### Point defects in crystals that contain zirconium, calculated outward shift of the neighbours, density of states near the Fermi level and maximum shift of a host atom

Unnamed-code calculations with PBE+D3(BJ) provided the outward shift of the neighbours, density of states near the Fermi level and maximum shift of a host atom of the 8 point defects in crystals that contain zirconium in the table.

```
crystal      crystal structure                                                       defect  mean outward shift of neighbours (Å)  DOS within 0.4 eV of the Fermi level (states/eV per atom)  max. shift of a host atom (Å)
ZrHf2Te3Se3               P3m1                                 Zr vacancy, cell of 35 atoms                                   0.1                                                      0.275                            0.4
ZrTi2SnTe8                P2/m  Ti-on-Te antisite (next to 2 Ti and 1 Zr), cell of 24 atoms                                  -0.1                                                      0.613                            0.7
ZrTiTeSe3                   Pm                          Zr-on-Ti antisite, cell of 24 atoms                                   0.1                                                      0.324                            0.1
ZrSe3                   P2_1/m                                 Zr vacancy, cell of 31 atoms                                   0.0                                                      0.327                            0.5
Zr2TeS3                   P3m1                                 Te vacancy, cell of 23 atoms                                   0.2                                                      0.493                            0.6
ZrTiSe4                   P2/m                          Zr-on-Ti antisite, cell of 24 atoms                                   0.1                                                      0.238                            0.1
ZrMoS4                   P-6m2                          Mo-on-Zr antisite, cell of 54 atoms                                  -0.1                                                      0.241                            0.1
ZrHf2Nb2S10                 Cm                   S vacancy (site 4 of 10), cell of 29 atoms                                   0.3                                                      0.265                            0.3
```

- In general, the maximum shift of a host atom is larger where the density of states near the Fermi level is higher.
- The Zr-on-Ti antisite in ZrTiTeSe3 departs from this tendency: its density of states near the Fermi level is higher than that of the S vacancy in ZrHf2Nb2S10 (0.324 states/eV per atom against 0.265 states/eV per atom), yet its maximum shift of a host atom is smaller (0.1 Å against 0.3 Å).
- The 4 crystals in the table that contain tellurium differ in mean density of states near the Fermi level from the others: 0.426 states/eV per atom compared with 0.268 states/eV per atom.